## Point defects in crystals that contain gallium: maximum gap near the Fermi level, distance to the site's neighbours and maximum atomic spin moment

The table below lists the maximum gap near the Fermi level, distance to the site's neighbours and maximum atomic spin moment of 10 point defects in crystals that contain gallium, calculated with r2SCAN in the unnamed plane-wave code.

| crystal | crystal structure | defect | max. gap near the Fermi level (eV) | mean distance to neighbours (Å) | max. spin moment of an atom (μB) |
|---|---|---|---|---|---|
| GaP | wurtzite | Se-doped, cell of 48 atoms | 0.495 | 2.586 | 0.201 |
| Mg2GaCuSe4 | I-42m | As-doped, cell of 40 atoms | 1.219 | 2.480 | 0.251 |
| Ga4CdO7 | C2/c | Hg-doped, cell of 24 atoms | 1.640 | 2.189 | 0.483 |
| Ga4GeO8 | C2/m | Cd-doped, cell of 26 atoms | 2.193 | 2.184 | 0.234 |
| ZnGa2S4 | P-42m | Au-doped, cell of 28 atoms | 1.924 | 2.450 | 0.213 |
| YGaO3 | P6_3cm | Zn-doped, cell of 30 atoms | 3.301 | 2.033 | 0.170 |
| GaF3 | R-3c | Hg-doped, cell of 32 atoms | 4.293 | 2.146 | 0.318 |
| Ga2O3 | R-3c | 4.17% N | 1.455 | 2.033 | 0.604 |
| Ga2HgSe4 | I-4 | 5% Bi | 0.456 | 2.739 | 0.193 |
| ScGaO3 | Cm | Hg-doped, cell of 30 atoms | 2.713 | 2.319 | 0.192 |

Taken as a whole, the table shows a tendency for the distance to the site's neighbours to be smaller in crystals whose maximum gap near the Fermi level is larger. For Hg-doped ScGaO3 (maximum gap near the Fermi level 2.713 eV, distance to the site's neighbours 2.319 Å) and Ga2O3 with 4.17% N (maximum gap near the Fermi level 1.455 eV, distance to the site's neighbours 2.033 Å), the tendency fails: the larger maximum gap near the Fermi level belongs to Hg-doped ScGaO3, yet its distance to the site's neighbours is larger.